Calculated gap between filled and empty levels and maximum atomic spin moment for point defects in crystals that contain chlorine

Each row of the table is one of 6 point defects in crystals that contain chlorine. The columns hold gap between filled and empty levels and maximum atomic spin moment, and these were computed in CP2K with PBE+D3(BJ). Before these calculations, each structure had been relaxed with PBEsol.

```
crystal	crystal structure	defect	gap between filled and empty levels (eV)	max. spin moment of an atom (μB)
Sr2H2BrCl	P4mm	H vacancy, cell of 23 atoms	0.9	0.29
Cs2NaAlCl6	Fm-3m	H interstitial, cell of 31 atoms	0.8	0.34
Rb2SnCl6	Fm-3m	Cl-on-Sn antisite, cell of 36 atoms	0.6	0.41
CsCl	CsCl type	Cs interstitial, cell of 33 atoms	0.1	0.45
CsICl2	R-3m	S-doped, cell of 32 atoms	0.0	0.73
La2Br3Cl3	Pm	16.7% Se	0.4	0.81
```

For most crystals here, the maximum atomic spin moment and the gap between filled and empty levels change in opposite directions. A larger maximum atomic spin moment usually comes with a smaller gap between filled and empty levels. La2Br3Cl3 with 16.7% Se and the Cs interstitial in CsCl go against this tendency. La2Br3Cl3 with 16.7% Se has the larger maximum atomic spin moment of the two (0.81 μB and 0.45 μB), but its gap between filled and empty levels of 0.4 eV is larger than that of the Cs interstitial in CsCl, which is 0.1 eV.